**Crystals of space group P-6m2: minimum direct gaps**

We consider 8 crystals of space group P-6m2. Their minimum direct gaps were calculated with GPAW at the HSE06@PBE level and are listed below. The calculations use structures that had previously been relaxed with r2SCAN+D3(BJ). Of the quantities listed, only the mean atomic mass is obtained from the formula rather than from the calculations.

```
crystal,mean atomic mass (u),minimum direct gap (eV)
GaTe,99,1.29
B4PN3,15,0.37
GaInSe2,86,1.26
Al4PN3,23,2.29
WMoSe4,99,1.79
InSe,97,1.02
AlB7N8,13,4.21
Ga4PN3,44,0.95
```

Knowing the minimum direct gap of a crystal in this table does not allow a reliable estimate of its mean atomic mass. Of the crystals listed, AlB7N8 has the largest minimum direct gap, 4.21 eV, and B4PN3 the smallest, 0.37 eV.